# Table of crystals that contain tellurium with shear modulus and mean nearest-neighbour distance

This table covers 9 crystals that contain tellurium. It shows the shear modulus and mean nearest-neighbour distance of each. The values were computed with r2SCAN+D3(BJ), using the unnamed plane-wave code.

```
crystal            shear modulus (GPa)  mean nearest-neighbour distance (Å)
ScSiTe3 (P-31m)                     17                               2.5543
Bi2Te3 (R3m)                        16                               3.0936
W2TeS3 (Pmn2_1)                     40                               2.4543
ZrTe2 (Pa-3)                        25                               2.9210
SrZrTeO2 (P4/mmm)                   51                               2.4606
SnTe2 (P4_2/nmc)                    10                               2.7812
Te5Se (C2)                          14                               2.7329
TeSe5 (C2)                          11                               2.4254
Sn2Te3S (Fmm2)                      10                               2.6128
```

There is no clear trend of the mean nearest-neighbour distance with the shear modulus in this table.